### Calculated electron affinity and minimum direct gap for films that contain tin

Listed are 14 films that contain tin with their electron affinity and minimum direct gap, as calculated in GPAW 26.7.0 with HSE06@PBE. These calculations used structures relaxed previously with PBE.

\begin{tabular}{lrrrr}
\hline
crystal & crystal structure & film & electron affinity (eV) & minimum direct gap (eV) \\
\hline
SiSnC2(10-10) & P6\_3mc & 5.8 Å & 4.019 & 1.1 \\
Ge2SnTe3(010) & Cm & 4.3 Å & 3.900 & 1.1 \\
Ge4SnTe4S(010) & Cm & 8.4 Å & 3.814 & 1.3 \\
SnS2(001) & Fd-3m & 7.9 Å & 4.826 & 1.8 \\
GeSnTeS(010) & Cm & 4.2 Å & 3.567 & 1.9 \\
SrSnSe2(11-20) & R-3m & 8.8 Å & 2.338 & 2.1 \\
SnSe2(110) & I-42d & 8.9 Å & 4.627 & 2.2 \\
HfSnS4(110) & Imma & 5.2 Å & 4.558 & 2.2 \\
ZnSnO3(100) & C2/m & 19.0 Å & 5.356 & 2.3 \\
HfSnO4(100) & Cmmm & 10.3 Å & 5.871 & 2.7 \\
SnO2(100) & rutile & 12.0 Å & 6.554 & 2.9 \\
Ba2SnO4(001) & I4/mmm & 13.4 Å & 1.199 & 3.8 \\
CsKSnCl6(110) & F-43m & 11.2 Å & 4.319 & 4.0 \\
SnF2(001) & P4\_12\_12 & 8.5 Å & 1.759 & 5.4 \\
\hline
\end{tabular}

Crystals that contain tellurium, 3 in all, averaged 1.4 eV in minimum direct gap, against 2.8 eV for the remaining ones. The data gave no sign of a clear link between minimum direct gap and electron affinity.